For 6 crystals that contain platinum, the table gives volume per atom, degree of spin polarisation near the Fermi level and maximum atomic spin moment. The values come from r2SCAN calculations run in GPAW 26.7.0.

| crystal | volume per atom (Å³) | degree of spin polarisation (%) | max. spin moment of an atom (μB) |
|---|---|---|---|
| MnPtAs (P4_2/mmc) | 18.3 | 4.30 | 4.1 |
| Mn2CoPt (P4/mmm) | 13.4 | 68.54 | 3.6 |
| FePt (CsCl type) | 14.3 | 73.79 | 3.3 |
| Fe3Co2Pt (P-3m1) | 12.5 | 70.82 | 3.2 |
| CoPt (P4/mmm) | 13.4 | 60.28 | 2.2 |
| Al2CoPt (Heusler) | 13.2 | 37.42 | 1.3 |

The volume per atom is largest for MnPtAs and smallest for Fe3Co2Pt, at 18.3 Å³ and 12.5 Å³ respectively. Crystals with a larger volume per atom mostly have a larger maximum atomic spin moment as well. FePt and Mn2CoPt go against this: FePt has the larger volume per atom of the two (14.3 Å³ against 13.4 Å³), yet its maximum atomic spin moment is smaller, 3.3 μB against 3.6 μB.